The table covers 17 crystals that contain zinc. Its columns give the density and shear modulus. Every value comes from a calculation with PET-OMAD-S in UPET 0.3.1.

```
crystal	structure	density (g/cm³)	shear modulus (GPa)
V2ZnCdO7	C2/m	4.58	23.2
ZnWS4	P2/c	5.01	12.5
ZnSiSbAs	I2_12_12_1	4.99	34.7
Mg2ZnCdTe4	Cm	4.75	13.7
Ti4ZnSnN2	P-6m2	6.29	78.9
Zn4TeSe3	P-43m	5.47	26.9
CaZn2As2	P-3m1	5.23	35.4
ZnCd4HgTe4Se2	P3m1	6.13	14.5
ZnSn2Se3	P-3m1	6.39	20.7
Mg3Zn4Se5S2	R3m	4.11	21.1
ZnBeTe2	P-4m2	5.48	31.3
Mg3ZnHg2Se6	P3m1	5.31	12.9
Zn2Cd4Te3Se3	P3m1	5.71	16.2
CaZnW2O8	P2	6.97	29.1
Zn7Pt3	Im-3m	10.45	10.0
Zn3Cd3Se5S	P3m1	5.39	19.8
Zn3BeSe4	P-43m	5.18	33.5
```

The density and the shear modulus are not clearly related here. Ti4ZnSnN2 and ZnSn2Se3 have nearly the same density, 6.29 g/cm³ and 6.39 g/cm³. Their shear modulus differs clearly, 78.9 GPa against 20.7 GPa. The shear modulus ranges from 10.0 GPa for Zn7Pt3 to 78.9 GPa for Ti4ZnSnN2.